# Hafnium-doped crystals that contain oxygen: calculated gap between filled and empty levels, distance to the site's neighbours, change in volume per atom and substitution energy

Listed below are 8 hafnium-doped crystals that contain oxygen together with their gap between filled and empty levels, distance to the site's neighbours, change in volume per atom and substitution energy, as calculated with PBEsol in VASP 6.6.1.

```
crystal    crystal structure                                                                defect  gap between filled and empty levels (eV)  mean distance to neighbours (Å)  change in volume (%)  substitution energy (eV)
LiBiO3                   R3c                                            Hf-doped, cell of 40 atoms                                       0.0                             2.07                  −0.4                      −6.2
ZnO                 wurtzite                                            Hf-doped, cell of 36 atoms                                       0.0                             1.97                   3.2                      −2.6
PbTiO3                  P4mm                                            Hf-doped, cell of 30 atoms                                       1.8                             2.03                   1.5                      −1.1
ZrTi3O8                   Pm                                            Hf-doped, cell of 24 atoms                                       2.8                             2.00                   2.6                      −1.0
Ba2ZrO4               I4/mmm                                            Hf-doped, cell of 35 atoms                                       3.1                             2.08                  −0.3                      −0.5
ZrO2                  rutile                                            Hf-doped, cell of 24 atoms                                       3.6                             2.08                  −0.4                      −0.4
La2TiZnO6                R-3                                            Hf-doped, cell of 30 atoms                                       0.0                             2.06                   0.2                       1.9
Lu2O3                  P-3m1  Hf-doped, −1.5% biaxial strain in the (0001) plane, cell of 30 atoms                                       0.0                             2.18                  −0.4                       2.0
```

For the 3 crystals that contain zirconium, the gap between filled and empty levels averages 3.2 eV. The other crystals in the table average 0.4 eV. No clear connection between the gap between filled and empty levels and the distance to the site's neighbours emerges from these data. Defect energies are for neutral defects, with atoms exchanged with the pure elements.